Take 10 films with (100) faces that contain silicon. Their density of states near the Fermi level, work function, net spin moment per atom and surface energy, as listed below, were obtained from PBEsol calculations in GPAW 26.7.0.

| crystal | crystal structure | film | DOS within 0.2 eV of the Fermi level (states/eV per atom) | work function (eV) | net moment per atom (μB) | surface energy (J/m²) |
|---|---|---|---|---|---|---|
| Mn2SiGe(100) | P2_1 | 4.6 Å | 0.7 | 4.480 | 1.13 | 1.869 |
| CsFe2SiAs(100) | I4mm | 3.7 Å | 1.1 | 4.050 | 0.79 | 1.044 |
| CaMnSi(100) | P4/nmm | 7.8 Å | 0.6 | 3.255 | 0.66 | 1.318 |
| YMnSi(100) | P4/nmm | 7.7 Å | 1.0 | 3.470 | 0.59 | 1.787 |
| LaMnSi(100) | P4/nmm | 10.0 Å | 0.8 | 2.882 | 0.57 | 1.406 |
| LaMnRuSi2(100) | I-4m2 | 6.1 Å | 0.6 | 3.878 | 0.55 | 1.999 |
| TiMnSi2(100) | Pmn2_1 | 3.8 Å | 1.0 | 4.527 | 0.43 | 2.048 |
| VMnSi4(100) | C2/m | 3.8 Å | 1.0 | 4.460 | 0.33 | 2.315 |
| ZrFe2Si2(100) | I4/mmm | 7.6 Å | 0.9 | 4.677 | 0.22 | 2.862 |
| CoRuSiGe(100) | P2_1 | 13.9 Å | 0.6 | 4.407 | 0.08 | 2.201 |

Mn2SiGe(100) has the largest net spin moment per atom here, 1.13 μB. CoRuSiGe(100) has the smallest, 0.08 μB. Now compare the net spin moment per atom with the surface energy. Crystals whose net spin moment per atom is larger mostly have a lower surface energy. This is a tendency, not a strict rule. Mn2SiGe(100) and CaMnSi(100) break the pattern. The net spin moment per atom of Mn2SiGe(100) is larger: 1.13 μB against 0.66 μB. But its surface energy is higher: 1.869 J/m² against 1.318 J/m².